Computed mean nearest-neighbour distance and formation energy of crystals of four elements

The mean nearest-neighbour distance and formation energy shown here for 8 crystals of four elements were obtained by calculation, with LDA as the method and VASP as the program.

```
crystal     structure  mean nearest-neighbour distance (Å)  formation energy (eV/atom)
BeCdTeSe         Pmm2                                2.404                     -0.4332
Cd4SnSeS4       I-4m2                                2.543                     -0.5230
NiPd2IrSi4         Pm                                2.355                     -0.6593
HfTiCN          P-6m2                                2.167                     -1.4040
SiGeSn2O8        C2/m                                1.849                     -2.2538
Ba2TaFeO6      P4/mmm                                2.121                     -2.9287
Sr2HfRuO6      P4/mbm                                2.095                     -3.0142
ScAlMgO4         Imma                                1.946                     -3.4986
```

The highest formation energy in the table belongs to BeCdTeSe, at -0.4332 eV/atom, and the lowest to ScAlMgO4, at -3.4986 eV/atom. There is a tendency here: where the mean nearest-neighbour distance is larger, the formation energy is mostly higher as well. One exception is Sr2HfRuO6 compared with SiGeSn2O8. Although the mean nearest-neighbour distance of Sr2HfRuO6 is larger, at 2.095 Å against 1.849 Å, its formation energy of -3.0142 eV/atom is lower than the -2.2538 eV/atom of SiGeSn2O8. Grouping by whether they contain oxygen, we find a mean formation energy of -2.9238 eV/atom for the 4 that do and -0.7549 eV/atom for those that do not.